The 7 films that contain calcium below are listed with their mean nearest-neighbour distance and work function, computed by WC in SIESTA 5.4.2.

| crystal | crystal structure | film | mean nearest-neighbour distance (Å) | work function (eV) |
|---|---|---|---|---|
| BaCa(110) | CsCl type | 9.8 Å | 3.8256 | 1.143 |
| CaCdAu2(110) | – | 7 Å, Ca at the surface | 2.9186 | 3.407 |
| CaSb2(010) | P2_1/m | 10.7 Å | 3.0610 | 3.790 |
| CaBe2Ge2(100) | P4/nmm | 7.9 Å | 2.4393 | 3.867 |
| CaMg2Cd3Au6(110) | – | 7 Å, Mg at the surface | 2.8695 | 4.266 |
| CaIn2Cd3Au6(110) | – | 7 Å, In at the surface | 2.9146 | 4.409 |
| CaCd3Ag2Au6(110) | – | 7 Å, Ag at the surface | 2.8526 | 4.510 |

The table shows a broad inverse relation between work function and mean nearest-neighbour distance: a larger work function usually accompanies a smaller mean nearest-neighbour distance. The trend does not hold for CaIn2Cd3Au6(110) relative to CaBe2Ge2(100): work function 4.409 eV against 3.867 eV, mean nearest-neighbour distance 2.9146 Å against 2.4393 Å. The crystal with the larger work function thus has the larger mean nearest-neighbour distance. For the 4 members that contain cadmium, the mean work function is 4.148 eV. For all other members it is 2.933 eV. CaCd3Ag2Au6(110) has the largest work function in the table, 4.510 eV. The smallest is that of BaCa(110), 1.143 eV.